# Calculated Debye temperature, shear modulus and Poisson's ratio of crystals that contain tellurium

The Debye temperature, shear modulus and Poisson's ratio of 10 crystals that contain tellurium are listed below. They were computed with UPET, using PET-OMat-S.

```
crystal            elastic Debye temperature (K)  shear modulus (GPa)  Poisson's ratio
CdHg5Te6 (Pm)                                149                 15.8            0.300
Cd6Te5Se (Cm)                                158                 13.2            0.336
Mg2Hg2TeSe3 (R3m)                            166                 13.4            0.348
Pb2TeS (P4/mmm)                              182                 22.7            0.291
Sn2TeS (P4/mmm)                              207                 20.6            0.305
Zn7Hg2Te6S3 (Cm)                             208                 20.4            0.302
Ge3SnTe4 (R-3m)                              224                 26.6            0.236
Ta3Te5Se (Cm)                                237                 41.3            0.172
Al2GaTe3 (C2/m)                              240                 24.8            0.270
Ru4Te5Se3 (R3)                               355                 74.2            0.245
```

Of all crystals in the table, Mg2Hg2TeSe3 has the highest Poisson's ratio, at 0.348. The lowest Poisson's ratio belongs to Ta3Te5Se, at 0.172. The table shows an inverse link. A higher Poisson's ratio mostly comes with a lower shear modulus. Sn2TeS and CdHg5Te6 go against this tendency. The Poisson's ratio of Sn2TeS is higher, 0.305 against 0.300. Yet its shear modulus is higher, 20.6 GPa against 15.8 GPa. Among the crystals, 3 contain mercury. Their mean Poisson's ratio is 0.317, against 0.265 for the rest.